For 9 crystals of three elements, the mean nearest-neighbour distance and formation energy were calculated with vdW-DF-cx using SIESTA 5.4.2. The results are tabulated below. The mean atomic mass in the table was not a calculated result but followed from the formula.

| crystal | mean atomic mass (u) | mean nearest-neighbour distance (Å) | formation energy (eV/atom) |
|---|---|---|---|
| BaSnO3 (cubic perovskite) | 60.8 | 2.2553 | -2.5008 |
| NiCu4Ag2 (I4mm) | 75.5 | 2.5138 | 0.0658 |
| CuAg3Br4 (P-43m) | 88.3 | 2.5461 | -0.4106 |
| ZnHgSe2 (P3m1) | 106.0 | 2.5631 | -0.3967 |
| PtMoSe4 (P-6m2) | 101.2 | 2.5675 | -0.2757 |
| Hf3Se2S4 (P-3m1) | 91.3 | 2.5848 | -1.6784 |
| Ba2Cl2O (Ibam) | 72.3 | 2.7574 | -2.9794 |
| Ba2I2O (Ibam) | 108.9 | 2.9340 | -2.6797 |
| Na2MgCd (P6_3/mmc) | 45.7 | 3.0635 | 0.0201 |

Across the entries, the mean nearest-neighbour distance and the formation energy varied without a clear pattern between them.